We consider 15 films that contain oxygen. Their minimum direct gap, electron affinity and ionisation energy were calculated with VASP at the PBE+D3 level and are listed below. All structures were first relaxed with PBE, and the calculations were then performed on them.

| crystal | crystal structure | film | minimum direct gap (eV) | electron affinity (eV) | ionisation energy (eV) |
|---|---|---|---|---|---|
| GeSnO4(001) | P2_1/c | 10.3 Å | 1.07 | 6.13 | 7.200 |
| Ga2O3(11-20) | R-3 | 10.2 Å | 2.05 | 5.65 | 7.644 |
| SiGeN2O(010) | Cm | 4.5 Å | 0.76 | 5.61 | 6.289 |
| SiGeO4(010) | P2_1/c | 8.7 Å | 2.80 | 5.59 | 8.393 |
| SiCO4(110) | C222_1 | 13.5 Å | 3.12 | 5.54 | 8.656 |
| CdO(110) | zinc blende | 10.9 Å | 0.48 | 5.20 | 5.681 |
| SiO2(100) | P4_12_12 | 10.2 Å | 2.20 | 4.95 | 7.148 |
| Mg2SnO4(100) | Pbam | 10.4 Å | 1.84 | 4.81 | 6.531 |
| ZnO(10-10) | wurtzite | 8.5 Å | 1.02 | 4.79 | 5.816 |
| Cd2SnO4(010) | Pbam | 5.1 Å | 0.91 | 4.72 | 5.624 |
| Mg2ZnCdO4(010) | Amm2 | 12.0 Å | 1.11 | 4.41 | 5.455 |
| MgZnO2(11-20) | R3m | 9.8 Å | 1.94 | 3.68 | 5.526 |
| MgSiO3(10-11) | R-3 | 8.0 Å | 3.11 | 2.38 | 5.483 |
| KNa2AuO2(001) | Pnnm | 7.9 Å | 1.16 | 1.81 | 2.975 |
| LaAgO2(11-20) | R-3m | 5.8 Å | 2.27 | 1.79 | 3.928 |

In general, a larger electron affinity goes together with a higher ionisation energy. GeSnO4(001) and SiCO4(110) form an exception: with electron affinity values of 6.13 eV and 5.54 eV, the ionisation energy of GeSnO4(001) (7.200 eV) is lower than that of SiCO4(110) (8.656 eV). SiGeN2O(010) (electron affinity 5.61 eV, ionisation energy 6.289 eV) and SiCO4(110) (electron affinity 5.54 eV, ionisation energy 8.656 eV) agree closely in the first property and differ clearly in the second.